For 10 films with (111) faces, the density of states near the Fermi level and mean nearest-neighbour distance were calculated with PBE, using CP2K, and are listed below.

| crystal | crystal structure | film | DOS within 0.2 eV of the Fermi level (states/eV per atom) | mean nearest-neighbour distance (Å) |
|---|---|---|---|---|
| Ag(111) | – | 10 Å, Ag at the surface | 0.296 | 2.911 |
| NiSi2(111) | – | 9 Å, Si at the surface | 0.372 | 2.323 |
| AlGaAu(111) | – | 7 Å, Al at the surface | 0.411 | 2.626 |
| LiZn(111) | Fd-3m | 14.0 Å | 0.416 | 2.618 |
| Ga2Au(111) | – | 7 Å, Ga at the surface | 0.416 | 2.674 |
| Ni3Cu2Si4(111) | – | 9 Å, Cu at the surface | 0.416 | 2.270 |
| GaInAu(111) | – | 7 Å, In at the surface | 0.416 | 2.721 |
| Zr2Ir3Ru3(111) | – | 9 Å, Ru at the surface | 1.213 | 2.737 |
| Ru(111) | fcc | 13.0 Å | 1.341 | 2.649 |
| Rh(111) | fcc | 6.6 Å | 1.720 | 2.670 |

The density of states near the Fermi level ranges from 0.296 states/eV per atom for Ag(111) to 1.720 states/eV per atom for Rh(111). No consistent trend connects the mean nearest-neighbour distance with the density of states near the Fermi level here. A similar mean nearest-neighbour distance does not imply a similar density of states near the Fermi level: GaInAu(111) has 2.721 Å and 0.416 states/eV per atom, Zr2Ir3Ru3(111) has 2.737 Å and 1.213 states/eV per atom.